# Calculated density, volume per atom and formation energy of crystals that contain nickel

Below we give the density, volume per atom and formation energy for 9 crystals that contain nickel, as calculated with SevenNet-l3i5 in SevenNet. We derive the mean atomic mass from each formula, independently of the calculations.

| crystal | structure | density (g/cm³) | volume per atom (Å³) | formation energy (eV/atom) | mean atomic mass (u) |
|---|---|---|---|---|---|
| KNi2Se2 | I4/mmm | 5.111 | 20.432 | -0.539 | 62.9 |
| BeNi | CsCl type | 6.362 | 8.836 | -0.497 | 33.9 |
| TiCrNi2Sb2 | R3m | 7.319 | 17.424 | -0.322 | 76.8 |
| MgNi | CsCl type | 4.914 | 14.023 | -0.153 | 41.5 |
| Ni2RuMo3Si3 | P3m1 | 7.267 | 14.993 | -0.145 | 65.6 |
| NiAg4PdSn2 | Pm | 9.798 | 17.667 | -0.092 | 104.3 |
| NiAg2Sn | Pmm2 | 9.517 | 17.148 | 0.019 | 98.3 |
| Ni2ReSi | Heusler | 11.221 | 12.271 | 0.127 | 82.9 |
| CdFeNiPb | P4mm | 10.377 | 17.368 | 0.347 | 108.5 |

Ni2ReSi has the highest density in the table (11.221 g/cm³), and MgNi has the lowest density (4.914 g/cm³). A higher density mostly goes with a higher mean atomic mass in this set. The trend does not hold for Ni2ReSi and NiAg4PdSn2. Although the density of Ni2ReSi is higher (11.221 g/cm³ against 9.798 g/cm³), its mean atomic mass is lower (82.9 u against 104.3 u). Density is the mean atomic mass divided by the volume per atom. In NiAg4PdSn2 each atom occupies 17.667 Å³, against 12.271 Å³ in Ni2ReSi, and this more than compensates for the heavier atoms, so NiAg4PdSn2 is the less dense crystal.